**Band gap and Debye temperature of crystals of space group P1**

The table lists the band gap and Debye temperature of 6 crystals of space group P1, calculated with HSE06 in the unnamed code.

```json
[
  {"crystal": "TiGe3N4O2", "band gap (eV)": 4.43, "elastic Debye temperature (K)": 496},
  {"crystal": "Ga2CuAgTeSe3", "band gap (eV)": 1.27, "elastic Debye temperature (K)": 235},
  {"crystal": "Zn3Be3Te4Se2", "band gap (eV)": 2.73, "elastic Debye temperature (K)": 291},
  {"crystal": "Ga2CuAgTe3Se", "band gap (eV)": 1.21, "elastic Debye temperature (K)": 218},
  {"crystal": "ZnGa2CdCu2S6", "band gap (eV)": 1.65, "elastic Debye temperature (K)": 329},
  {"crystal": "Ti3GeN4O2", "band gap (eV)": 3.58, "elastic Debye temperature (K)": 449}
]
```

The largest band gap belongs to TiGe3N4O2, at 4.43 eV. The smallest belongs to Ga2CuAgTe3Se, at 1.21 eV. Band gap and Debye temperature mostly rise together: a larger band gap usually means a higher Debye temperature.

Counterexample: Zn3Be3Te4Se2 and ZnGa2CdCu2S6. Band gap: 2.73 eV and 1.65 eV. Debye temperature: 291 K and 329 K. So Zn3Be3Te4Se2 has the larger band gap and yet the lower Debye temperature. For the 3 crystals that contain gallium, the band gap averages 1.38 eV. For the remaining crystals it averages 3.58 eV.